For 7 crystals that contain zinc, the table gives the mean nearest-neighbour distance, effective electron mass and density that PBEsol calculations in GPAW yield. The mean atomic mass in the table follows from the formula rather than from the calculations.

| crystal | structure | mean nearest-neighbour distance (Å) | electron mass (mₑ) | density (g/cm³) | mean atomic mass (u) |
|---|---|---|---|---|---|
| ZnSnO3 | R3c | 2.01 | 0.19 | 6.86 | 46.42 |
| Zn3CdTe2Se2 | Cmm2 | 2.53 | 0.08 | 5.68 | 90.21 |
| ZnCd2HgS4 | P3m1 | 2.45 | 0.08 | 5.48 | 77.38 |
| Ba2ZnGe2O7 | P-42_1m | 1.94 | 0.37 | 5.09 | 49.77 |
| ZnCu2SiSe3S | P1 | 2.27 | 0.12 | 5.08 | 61.19 |
| MgZn2Se3 | I-4m2 | 2.47 | 0.12 | 4.60 | 65.33 |
| Ca3ZnF8 | Pm-3m | 2.26 | 0.56 | 3.73 | 28.13 |

Crystals that contain selenium, 3 in this table, reach a mean effective electron mass of 0.11 mₑ, while the others average 0.30 mₑ. When we move to crystals whose effective electron mass is larger, the mean atomic mass mostly becomes lower. The tendency does not hold for Ba2ZnGe2O7 and ZnSnO3. Although Ba2ZnGe2O7 has a larger effective electron mass (0.37 mₑ against 0.19 mₑ), its mean atomic mass is higher than that of ZnSnO3 (49.77 u against 46.42 u).